The table lists Young's modulus, elastic constant C33 and transverse speed of sound for 15 crystals that contain iron, calculated with PET-OMat-S in UPET.

```
crystal      structure  Young's modulus (GPa)  C33 (GPa)  transverse speed of sound (km/s)
CrFe4SiB2       I4/mcm                  292.6      292.6                             4.109
FeCo4Ni3         P-4m2                  237.3      246.8                             3.227
MnFeCoNi9         P4mm                  236.2      248.9                             3.254
FeNiPt            P3m1                  220.3      345.9                             2.530
V2FeRu          P4/mmm                  210.4      291.8                             3.063
Cd2Fe3Co3C2       P4mm                  208.0      304.9                             3.047
MnFePt6         P4/mmm                  205.6      262.3                             2.092
MnFeCo9Pt         P3m1                  200.2      310.4                             2.799
Fe6CoPt         P4/mmm                  187.6      217.9                             2.686
Fe9CoPt2        P4/mmm                  163.2      192.7                             2.417
MnFeW2          P4/mmm                  156.8      253.8                             1.964
FePd3           P4/mmm                  147.6      178.1                             2.300
InFePd6         P4/mmm                  136.2      184.1                             2.165
FeNiTe2          P-3m1                  117.7      180.9                             2.261
Li2FeCoAs2       P-4m2                   91.8       95.1                             2.618
```

Values of elastic constant C33 run from 95.1 GPa (Li2FeCoAs2) up to 345.9 GPa (FeNiPt). Broadly, a crystal with a higher Young's modulus also has a higher elastic constant C33. Compared with MnFeCo9Pt, FeCo4Ni3 has a higher Young's modulus (237.3 GPa, 200.2 GPa) and still a lower elastic constant C33 (246.8 GPa, 310.4 GPa).